# Calculated elastic constant C12 and elastic constant C44 for elemental crystals

This table holds elastic constant C12 and elastic constant C44 of 10 elemental crystals. Each value is a MACE-MPA-0 result from MACE.

| crystal | structure | C12 (GPa) | C44 (GPa) |
|---|---|---|---|
| Na | hcp | 7 | 2.7 |
| Cu | bcc | 131 | 94.7 |
| In | bcc | 34 | 6.0 |
| Ru | bcc | 347 | 150.7 |
| Rb | bcc | 5 | 1.9 |
| Mo | bcc | 203 | 85.9 |
| Na | bcc | 7 | 6.0 |
| Sn | Pm-3m | 13 | 6.0 |
| Ge | diamond | 54 | 54.6 |
| Co | bcc | 209 | 162.8 |

Co has the highest elastic constant C44 in the table, 162.8 GPa. Rb has the lowest, 1.9 GPa. As a rule, where the elastic constant C44 is higher, the elastic constant C12 is higher too. Cu and Mo go against this. Cu has the higher elastic constant C44 (94.7 GPa against 85.9 GPa), yet its elastic constant C12 is lower: 131 GPa against 203 GPa.